This entry covers 6 films with (100) faces that contain nitrogen. Their minimum direct gap and electron affinity were calculated with LAK, using VASP 6.6.1. PBE was used for the preceding structure relaxation.

| crystal | crystal structure | film | minimum direct gap (eV) | electron affinity (eV) |
|---|---|---|---|---|
| Al3PN2(100) | Imm2 | 10.0 Å | 2.48 | 3.33 |
| MgGeN2(100) | Pna2_1 | 13.9 Å | 1.80 | 3.31 |
| MgSiN2(100) | Pna2_1 | 13.3 Å | 2.68 | 2.39 |
| AlB2N3(100) | Imm2 | 8.2 Å | 3.17 | 2.95 |
| InAlN2(100) | Pna2_1 | 14.4 Å | 1.55 | 4.06 |
| Y2Si3N4O3(100) | P-42_1m | 3.8 Å | 3.06 | 2.27 |

The minimum direct gap ranges from 1.55 eV for InAlN2(100) to 3.17 eV for AlB2N3(100). In this table, the minimum direct gap tends to be smaller where the electron affinity is larger. Al3PN2(100) and MgGeN2(100) do not fit the tendency. The electron affinity is 3.33 eV for Al3PN2(100) and 3.31 eV for MgGeN2(100). The minimum direct gap is 2.48 eV for Al3PN2(100) and 1.80 eV for MgGeN2(100), so the minimum direct gap of Al3PN2(100) is larger.